### Computed density and mean nearest-neighbour distance of crystals that contain scandium

The table lists 12 crystals that contain scandium together with their density and mean nearest-neighbour distance, calculated with CHGNet 0.3.0 in the chgnet package. No calculation enters the mean atomic mass, which is given by the formula of each crystal.

\begin{tabular}{lrrr}
\hline
crystal & density (g/cm³) & mean nearest-neighbour distance (Å) & mean atomic mass (u) \\
\hline
ScBO3 (R-3c) & 3.3 & 1.540 & 20.75 \\
ScAl2N3 (P3m1) & 3.3 & 1.926 & 23.49 \\
Sc4AlN5 (I4/mmm) & 4.2 & 2.125 & 27.68 \\
Sc3GaO6 (R3) & 4.1 & 2.022 & 30.06 \\
Sr2ScVO6 (I4/m) & 4.8 & 2.074 & 36.71 \\
LaMgScO4 (I4mm) & 5.1 & 1.995 & 38.88 \\
Sc2SeO2 (I4/mmm) & 4.5 & 2.292 & 40.18 \\
ScInO3 (P6\_3/mmc) & 5.2 & 2.108 & 41.55 \\
Sc2Cu2SeS3 (C2) & 3.8 & 2.359 & 49.02 \\
Mg2ScSe3F (P-6m2) & 4.4 & 2.581 & 49.93 \\
ScFeGe (P-62m) & 6.0 & 2.593 & 57.81 \\
ScAg (CsCl type) & 6.2 & 2.982 & 76.41 \\
\hline
\end{tabular}

- Crystals with a higher density tend to have a higher mean atomic mass as well.
- A counterexample is provided by Sr2ScVO6 and Sc2Cu2SeS3. The density is 4.8 g/cm³ for Sr2ScVO6 and 3.8 g/cm³ for Sc2Cu2SeS3, so that of Sr2ScVO6 is higher. The mean atomic mass is 36.71 u for Sr2ScVO6 and 49.02 u for Sc2Cu2SeS3, so that of Sr2ScVO6 is lower.
- Density equals mean atomic mass over volume per atom. The volume per atom is 21.6 Å³ for Sc2Cu2SeS3 and 12.6 Å³ for Sr2ScVO6, and the larger volume of Sc2Cu2SeS3 more than compensates for its heavier atoms. That is why Sc2Cu2SeS3 is the less dense crystal.